Here are 14 films that contain oxygen with their ionisation energy, minimum direct gap and electron affinity, calculated with revPBE using SIESTA 5.4.2. The crystal structures were relaxed with PBE before these calculations.

```
crystal          crystal structure    film  ionisation energy (eV)  minimum direct gap (eV)  electron affinity (eV)
LaSO(110)                     Cmce  10.9 Å                    3.35                      2.0                   1.458
LaLuO3(11-20)                 P3m1   5.6 Å                    3.65                      3.4                   0.561
NaBiO2(001)                   C2/c   9.6 Å                    4.23                      1.9                   2.313
Mg2CdO3(010)                  Immm   9.0 Å                    4.71                      1.9                   2.854
LiAlO2(11-20)                 R-3m   4.2 Å                    5.13                      2.6                   2.561
La2O3(0001)                  P-3m1  12.4 Å                    5.28                      4.2                   1.179
Al2O3(0001)                   R-3c   4.4 Å                    5.55                      3.5                   2.060
ZnSiO3(100)                   C2/m  14.9 Å                    6.13                      1.6                   4.575
TaVO5(100)                  Pmn2_1   9.4 Å                    6.19                      1.7                   4.635
AlGaO3(100)                   C2/m   5.2 Å                    6.60                      2.3                   4.318
Ga2O3(0001)                   R-3c   6.8 Å                    6.93                      3.0                   3.972
Li2WGeO6(11-20)                R-3   7.6 Å                    7.08                      1.9                   5.161
HfGeO4(001)                 I4_1/a   5.3 Å                    7.13                      3.5                   3.893
NbAlO4(100)                   C2/m  11.7 Å                    7.47                      3.3                   4.230
```

The highest ionisation energy belongs to NbAlO4(100) (7.47 eV), while LaSO(110) has the lowest (3.35 eV). Broadly speaking, a crystal with a higher ionisation energy also has a larger electron affinity, but the pattern is not strict. HfGeO4(001) doesn't follow this. Its ionisation energy is higher than that of ZnSiO3(100) (7.13 eV against 6.13 eV), yet its electron affinity, 3.893 eV, is smaller than the 4.575 eV of ZnSiO3(100). Averaged over the 3 crystals that contain lanthanum, the ionisation energy comes to 4.09 eV. For the rest it is 6.10 eV.